Lattice parameter c and density for a set of crystals of space group P4/nmm that contain phosphorus

Here we compare 7 crystals of space group P4/nmm that contain phosphorus. For each one the table gives the lattice parameter c and density. The values come from SevenNet-l3i5 calculations in SevenNet.

```
crystal    c (Å)  density (g/cm³)
SrAlP     8.7585            3.025
NaMnP     7.1782            3.564
SrSnP     9.0213            4.516
SrSbP     8.9408            4.559
In2PF    11.3945            5.269
ZrNiP2    8.9807            5.974
ZnPbPF    9.3165            7.370
```

As a rule, a higher density comes with a larger lattice parameter c. The rule is a tendency, not a law. An exception is NaMnP against SrAlP. Its density is higher (3.564 g/cm³ against 3.025 g/cm³), yet its lattice parameter c is smaller (7.1782 Å against 8.7585 Å). The lattice parameter c ranges from 7.1782 Å for NaMnP to 11.3945 Å for In2PF.